# Crystals that contain nitrogen: band gaps

The band gaps given here for 11 crystals that contain nitrogen were obtained by calculation, using SCAN as implemented in VASP 6.6.1. All crystal structures in this set come from an earlier relaxation with r2SCAN+rVV10. Please keep in mind that the mean atomic mass follows from the formula alone and did not come out of the calculations.

\begin{tabular}{lrrr}
\hline
crystal & structure & band gap (eV) & mean atomic mass (u) \\
\hline
Al2IN & P-6m2 & 0.00 & 48.7 \\
InBN2 & P-6m2 & 0.00 & 38.4 \\
Ga2IN & P-6m2 & 0.00 & 70.1 \\
BN & Fmm2 & 3.83 & 12.4 \\
AlBN2 & P-6m2 & 2.85 & 16.5 \\
GaB2PN2 & Amm2 & 1.21 & 25.1 \\
GaBN2 & P-6m2 & 1.59 & 27.1 \\
B2PN & Amm2 & 0.62 & 16.7 \\
InB3As2N2 & P3m1 & 0.00 & 40.6 \\
AlB2N3 & C2/m & 3.43 & 15.1 \\
ScBN2 & P-6m2 & 0.00 & 20.9 \\
\hline
\end{tabular}

Looking at the band gap and the mean atomic mass side by side, one tends to fall as the other rises. Compare GaBN2 with B2PN. Although GaBN2 has the larger band gap (1.59 eV, against 0.62 eV for B2PN), its mean atomic mass of 27.1 u is higher than the 16.7 u of B2PN. The band gap decreases step by step along AlBN2 2.85 eV, GaBN2 1.59 eV, InBN2 0.00 eV, where one element is exchanged for the one below it in the same group.